# Volume per atom and density for a set of crystals that contain titanium

Listed below are the volume per atom and density of 10 crystals that contain titanium. All values were obtained from calculations with vdW-DF in SIESTA.

| crystal | structure | volume per atom (Å³) | density (g/cm³) |
|---|---|---|---|
| Ti2N2O | Cmc2_1 | 16.97 | 2.735 |
| Li2TiMoO6 | P4/mmm | 11.81 | 3.568 |
| TiO2 | Pbcn | 10.81 | 4.089 |
| TiNbO4 | Pmn2_1 | 11.66 | 4.862 |
| Ti2VN3 | I4/mmm | 9.68 | 5.397 |
| Ba2SrTi2SnO9 | Cmmm | 13.82 | 5.772 |
| TiWO5 | Cc | 11.99 | 6.166 |
| TiNbCN | R3m | 10.86 | 6.374 |
| Ti2CoCu3W2 | I4mm | 14.49 | 10.217 |
| TiTa2CN2 | Cm | 11.79 | 10.558 |

The largest volume per atom in the table is found for Ti2N2O (16.97 Å³), the smallest for Ti2VN3 (9.68 Å³). No consistent connection is found between the density and the volume per atom of the crystals listed. Mean atomic mass in u, divided by volume per atom in Å³, gives the density once the factor 1.6605 is applied for conversion to g/cm³.

The calculations do not establish that every crystal listed can be made. Some are hypothetical and exist only on paper.